### Table of shear modulus, minimum direct gap and elastic constant C11 for crystals that contain zinc

The calculations covered 7 crystals that contain zinc. They were done in SIESTA with LDA. The table records the shear modulus, minimum direct gap and elastic constant C11 for each.

<table>
<tr><th>crystal</th><th>structure</th><th>shear modulus (GPa)</th><th>minimum direct gap (eV)</th><th>C11 (GPa)</th></tr>
<tr><td>Zn3CdO4</td><td>P-43m</td><td>28.91</td><td>0.470</td><td>168.4</td></tr>
<tr><td>MgZnAsI</td><td>P3m1</td><td>5.58</td><td>0.481</td><td>61.9</td></tr>
<tr><td>Zn2TeSe</td><td>P3m1</td><td>23.50</td><td>0.526</td><td>90.3</td></tr>
<tr><td>MgZnO2</td><td>P3m1</td><td>40.39</td><td>1.940</td><td>212.4</td></tr>
<tr><td>Mg2ZnCdO4</td><td>R-3m</td><td>95.32</td><td>2.014</td><td>307.8</td></tr>
<tr><td>Mg3ZnO4</td><td>P4/mmm</td><td>123.11</td><td>3.809</td><td>339.6</td></tr>
<tr><td>KZnF3</td><td>cubic perovskite</td><td>46.46</td><td>5.965</td><td>178.1</td></tr>
</table>

A higher shear modulus generally went with a larger minimum direct gap. This was a tendency, not a strict rule. The tendency failed for Zn3CdO4 and MgZnAsI. Zn3CdO4 had a higher shear modulus (28.91 GPa against 5.58 GPa). But its minimum direct gap of 0.470 eV was smaller than the 0.481 eV of MgZnAsI.